Crystals that contain scandium: volume per atom, band gap and effective hole mass from calculation

Using Quantum ESPRESSO, the volume per atom, band gap and effective hole mass of the 10 crystals that contain scandium collected in this table were computed with PBE.

```
crystal            volume per atom (Å³)  band gap (eV)  hole mass (mₑ)
ScH2F (P4/mmm)                    15.38           2.21            0.68
LaYSc2O6 (P-3m1)                  14.50           3.26            1.65
Sc2GaH9 (P-3m1)                   13.21           1.96            0.70
Sc5GaN6 (P-62m)                   13.17           0.85            0.39
YSc2InN4 (P4/mmm)                 12.77           0.34            0.36
ScInN2 (P4/nmm)                   12.24           0.52            0.51
ScGa2BiO6 (R3)                    11.81           2.74            2.38
Sc2O3 (P-3m1)                     11.19           3.45            0.84
YSc2Al2GaN6 (C2)                  10.94           1.22            0.65
ScNbSi2O8 (I-4m2)                 10.61           2.87            2.57
```

Of all entries, YSc2InN4 has the smallest effective hole mass at 0.36 mₑ, whereas ScNbSi2O8 reaches 2.57 mₑ, the largest effective hole mass listed. In most cases, a larger effective hole mass goes together with a larger band gap. An exception is ScGa2BiO6: its effective hole mass (2.38 mₑ) is larger than that of Sc2O3 (0.84 mₑ), yet its band gap, 2.74 eV, is smaller than that of Sc2O3 (3.45 eV). Averaged over the 4 entries that contain oxygen, the effective hole mass is 1.86 mₑ, whereas the remaining crystals average 0.55 mₑ.

In general, PBE yields band gaps smaller than the measured ones.